Below are the net spin moments per atom of 15 crystals that contain oxygen, obtained from AM05 calculations in VASP. The calculations rest on structures relaxed earlier with PBE. The column of mean atomic mass is fixed by the composition and does not depend on the calculations.

| crystal | structure | net moment per atom (μB) | mean atomic mass (u) |
|---|---|---|---|
| NaFeO2 | C2/m | 0.00 | 28 |
| TaOsSb2O8 | I-4 | 0.06 | 62 |
| TiRuPb2O6 | Pmm2 | 0.06 | 66 |
| TiTaO4 | Cmmm | 0.12 | 49 |
| TiVO4 | Imm2 | 0.16 | 27 |
| CuSeO4 | Cmcm | 0.17 | 34 |
| TiVO4 | Cmmm | 0.17 | 27 |
| TiVO4 | P2_1/c | 0.17 | 27 |
| Ba2HfMnO6 | P4/mmm | 0.30 | 60 |
| Ba2TiMnO6 | P4/mmm | 0.30 | 47 |
| BaCaNbFeO6 | F-43m | 0.49 | 42 |
| MgMnO3 | R-3 | 0.60 | 25 |
| CoNi3O4 | Cmmm | 0.84 | 37 |
| Mn2FeSnO6 | R3 | 1.20 | 38 |
| MnCrO2 | I4_1/amd | 2.12 | 35 |

No crystal in the table exceeds MnCrO2 in net spin moment per atom, at 2.12 μB, and none falls below NaFeO2, at 0.00 μB. Between the net spin moment per atom and the mean atomic mass of these crystals there is no clear connection. A mean net spin moment per atom of 0.90 μB is found for the 5 crystals that contain manganese, compared with 0.22 μB for all others.